# The mean nearest-neighbour distance and surface energy of films with (10-11) faces

Calculations with PBEsol in Quantum ESPRESSO 7.5 yield the mean nearest-neighbour distance and surface energy of the 12 films with (10-11) faces in the table.

| crystal | crystal structure | film | mean nearest-neighbour distance (Å) | surface energy (J/m²) |
|---|---|---|---|---|
| SrSb2O6(10-11) | P-31m | 3.5 Å | 1.999 | 0.9 |
| La2SO2(10-11) | P-3m1 | 12.4 Å | 2.478 | 0.6 |
| Rh(10-11) | hcp | 8.2 Å | 2.627 | 2.5 |
| MoB2(10-11) | P6/mmm | 6.1 Å | 1.895 | 1.4 |
| CdTiO3(10-11) | R-3 | 13.0 Å | 1.920 | 1.1 |
| GeSb2Te4(10-11) | R-3m | 7.3 Å | 2.821 | 0.3 |
| Te(10-11) | P3_121 | 5.3 Å | 2.715 | 0.6 |
| TiO2(10-11) | P3_121 | 7.8 Å | 1.806 | 0.3 |
| Ti2O3(10-11) | R-3c | 8.3 Å | 1.903 | 1.8 |
| Ba2N(10-11) | R-3m | 10.1 Å | 2.624 | 0.3 |
| CdIr4(10-11) | R-3m | 9.5 Å | 2.636 | 2.4 |
| Li3In2(10-11) | R-3m | 3.9 Å | 2.884 | 0.8 |

In this table, the mean nearest-neighbour distance and the surface energy show no clear connection. Although the mean nearest-neighbour distance of Rh(10-11) (2.627 Å) is close to that of Ba2N(10-11) (2.624 Å), their surface energy differs clearly: 2.5 J/m² against 0.3 J/m².